All values of density of states near the Fermi level and maximum atomic spin moment in this table come from HSE06 calculations performed with the unnamed code on 6 iron-doped crystals. The geometries used here come from an earlier relaxation with PBEsol.

| crystal | crystal structure | defect | DOS within 0.4 eV of the Fermi level (states/eV per atom) | max. spin moment of an atom (μB) |
|---|---|---|---|---|
| AlPt | P2_13 | Fe-doped, cell of 32 atoms | 0.162 | 2.83 |
| Mg2VO4 | spinel | Fe-doped, cell of 28 atoms | 0.006 | 4.02 |
| TaNi5 | F-43m | Fe-doped, cell of 24 atoms | 0.439 | 3.50 |
| MnGa4 | Im-3m | Fe-doped, cell of 30 atoms | 0.260 | 3.05 |
| MnAlCo2 | Heusler | Fe-doped, cell of 32 atoms | 0.579 | 3.44 |
| HfCo2Sn | Heusler | Fe-doped, cell of 32 atoms | 0.347 | 1.64 |

For these entries, knowing the density of states near the Fermi level does not allow the maximum atomic spin moment to be judged in any clear way. The smallest maximum atomic spin moment is found for Fe-doped HfCo2Sn (1.64 μB), the largest maximum atomic spin moment for Fe-doped Mg2VO4 (4.02 μB).